The table below lists the density and effective electron mass of 12 crystals of 5 elements, all calculated with r2SCAN in VASP.

```
crystal        structure  density (g/cm³)  electron mass (mₑ)
NaCdCO3F           P-6m2              3.9                0.45
Al2GaInSb2P2          Cm              4.4                0.22
GaAgHg2Se2S2        Fmm2              6.5                0.05
Mg2ZnCdSeS3           Cm              3.6                0.22
Na2H3CO4F         P2_1/m              2.3                0.58
KNaLa2Sn4O12      I4/mmm              6.3                0.24
Ga4In2Sb3AsP2         P1              5.3                0.05
CuAgHgSiS4           I-4              5.3                0.17
Mg3Zn3TeSe3S2         Pm              4.0                0.19
Na2InH4BrO4       P4/nmm              3.2                0.43
CsCdCO3F           P-6m2              4.9                0.41
Al3GaIn2SbAs5         Cm              4.7                0.08
```

There is a general tendency here: where the density is higher, the effective electron mass is usually smaller. One exception is KNaLa2Sn4O12 against Al3GaIn2SbAs5: KNaLa2Sn4O12 has the higher density (6.3 g/cm³ against 4.7 g/cm³), yet its effective electron mass is larger, at 0.24 mₑ compared with 0.08 mₑ. The mean density is 3.7 g/cm³ for the 3 crystals that contain fluorine and 4.8 g/cm³ for all the others.

Some of these crystals exist only on paper, and calculations like these do not show which of them can be made.